# Computed distance to the site's neighbours, change in volume per atom and maximum gap near the Fermi level for lithium-doped crystals

The distance to the site's neighbours, change in volume per atom and maximum gap near the Fermi level reported here for 9 lithium-doped crystals are calculated values. I obtained them with PBEsol, as implemented in VASP, and list them in the table.

```
crystal      crystal structure                                                                defect  mean distance to neighbours (Å)  change in volume (%)  max. gap near the Fermi level (eV)
MgZnSiO4                  Imma                                            Li-doped, cell of 28 atoms                           2.0932                 -1.13                               3.615
Mg3ZnO4                   Pmm2  Li-doped, +0.75% biaxial strain in the (010) plane, cell of 32 atoms                           2.0985                 -0.93                               2.332
NaH                  rock salt                                            Li-doped, cell of 32 atoms                           2.2526                 -2.53                               3.492
Na2MgC2O6                  R-3                                            Li-doped, cell of 44 atoms                           2.3768                 -0.51                               4.446
NaHO                      Pbcm                                            Li-doped, cell of 24 atoms                           2.4057                 -1.56                               3.447
ZnCd3SeS3                   Pm                                            Li-doped, cell of 32 atoms                           2.4502                 -0.05                               1.213
Na2Zn2S3                P2_1/c                                            Li-doped, cell of 28 atoms                           2.4995                 -1.97                               2.116
MgCd4Te2Se3                 Cm                                            Li-doped, cell of 30 atoms                           2.5810                 -1.45                               0.840
MgCdTe2                  P-4m2                                            Li-doped, cell of 32 atoms                           2.7071                 -0.89                               1.464
```

- I find the largest maximum gap near the Fermi level for Li-doped Na2MgC2O6 (4.446 eV) and the smallest maximum gap near the Fermi level for Li-doped MgCd4Te2Se3 (0.840 eV).
- As a rule, though not without exception, a crystal with a larger maximum gap near the Fermi level has a smaller distance to the site's neighbours here.
- The trend breaks down for Li-doped Na2MgC2O6 relative to Li-doped Mg3ZnO4. Its maximum gap near the Fermi level is larger, at 4.446 eV against 2.332 eV, but its distance to the site's neighbours is larger, at 2.3768 Å against 2.0985 Å.
- Of the crystals in the table, 3 contain cadmium. Their maximum gap near the Fermi level averages 1.172 eV, against 3.241 eV for all others.